The following 8 yttrium vacancies were calculated with PBE, using the unnamed code. For each crystal the table shows the maximum shift of a host atom, defect formation energy and outward shift of the neighbours.

```
crystal    crystal structure                                     defect  max. shift of a host atom (Å)  defect formation energy (eV)  mean outward shift of neighbours (Å)
YGa2N3                  P3m1                Y vacancy, cell of 23 atoms                            1.7                           4.5                                   0.0
Y2Sc3InN6                 Pm  Y vacancy (site 1 of 2), cell of 35 atoms                            0.4                           8.4                                   0.2
Y2O3                    Ia-3  Y vacancy (site 1 of 2), cell of 39 atoms                            0.3                           4.6                                   0.2
Y2BiO2                I4/mmm                Y vacancy, cell of 24 atoms                            0.3                           6.8                                   0.1
YAl2             cubic Laves                Y vacancy, cell of 47 atoms                            0.2                           2.4                                   0.0
YMgBiSb               P4/nmm                Y vacancy, cell of 31 atoms                            0.2                           1.2                                   0.0
YNi2Ge2               I4/mmm                Y vacancy, cell of 24 atoms                            0.1                           4.1                                   0.0
YS                 rock salt                Y vacancy, cell of 31 atoms                            0.0                           1.1                                   0.0
```

The defect formation energy ranges from 1.1 eV for the Y vacancy in YS to 8.4 eV for the Y vacancy in Y2Sc3InN6. Crystals with a higher defect formation energy mostly have a larger outward shift of the neighbours as well, though this is a tendency and not a strict rule. The Y vacancy in Y2BiO2 and the Y vacancy in Y2O3 go against this trend. The Y vacancy in Y2BiO2 has the higher defect formation energy of the two (6.8 eV against 4.6 eV), yet its outward shift of the neighbours (0.1 Å) is smaller than that of the Y vacancy in Y2O3 (0.2 Å).

All defects considered here are neutral. Their energies refer to exchange of atoms with the pure elements.